**Values of band gap and effective hole mass calculated for crystals of 5 elements**

Calculations with PBEsol, carried out in GPAW, provided the band gap and effective hole mass of the 8 crystals of 5 elements given in the table.

| crystal | structure | band gap (eV) | hole mass (mₑ) |
|---|---|---|---|
| SrCaTaAlO6 | F-43m | 3.565 | 1.1 |
| BaSrZrHfO6 | F-43m | 3.376 | 1.2 |
| HfSi2Ge4SnO16 | C2/m | 2.127 | 1.5 |
| ZrHfTiGeO8 | Pm | 1.901 | 1.8 |
| Mg5HgTe2Se3S | Cm | 1.380 | 0.5 |
| ScAlGaInS6 | Cm | 1.364 | 0.6 |
| Mg2Pb4TeSe4S | Amm2 | 0.489 | 0.2 |
| CaLuScTe2Se2 | P2/m | 0.454 | 0.3 |

Where the effective hole mass is larger, the band gap is mostly larger too. Counter to this tendency, the band gap of ZrHfTiGeO8 (1.901 eV) is smaller than that of SrCaTaAlO6 (3.565 eV), even though the effective hole mass of ZrHfTiGeO8 is larger (1.8 mₑ vs 1.1 mₑ). The mean band gap amounts to 2.742 eV for the 4 crystals that contain oxygen and to 0.922 eV for all other crystals in the table. The largest band gap in the table is found for SrCaTaAlO6, at 3.565 eV, and the smallest for CaLuScTe2Se2, at 0.454 eV.